## Calculated density, formation energy and volume per atom for crystals that contain lead

Calculated density, formation energy and volume per atom are given for 8 crystals that contain lead. The calculations were done with LAK in VASP 6.6.1. The mean atomic mass was not calculated here. It is given by the chemical formula alone.

```
crystal    structure  density (g/cm³)  formation energy (eV/atom)  mean atomic mass (u)  volume per atom (Å³)
GePbC2         P-4m2              8.1                       1.028                  76.0                15.645
Sr2HfPbO6      Fm-3m              7.4                      −2.814                  65.7                14.768
Ba2TiPbO6      Fm-3m              7.1                      −2.694                  62.6                14.689
SnPbB2O6         R-3              6.0                      −2.281                  44.4                12.270
Ti2GePbO6       P4mm              5.7                      −2.561                  47.2                13.839
CsPbBr3         Pnma              5.0                      −1.712                 116.0                38.673
Mg3PbS4        Pm-3m              4.0                      −1.210                  51.0                20.945
Na2MgPb     P6_3/mmc              3.9                      −0.169                  69.4                29.617
```

When the crystals are compared, a higher mean atomic mass is usually matched by a larger volume per atom. Sr2HfPbO6 is an exception. Its mean atomic mass is higher than that of Mg3PbS4 (65.7 u against 51.0 u). Yet its volume per atom, 14.768 Å³, is smaller than that of Mg3PbS4, 20.945 Å³. At the top of the range in volume per atom stands CsPbBr3, with 38.673 Å³. At the bottom stands SnPbB2O6, with 12.270 Å³.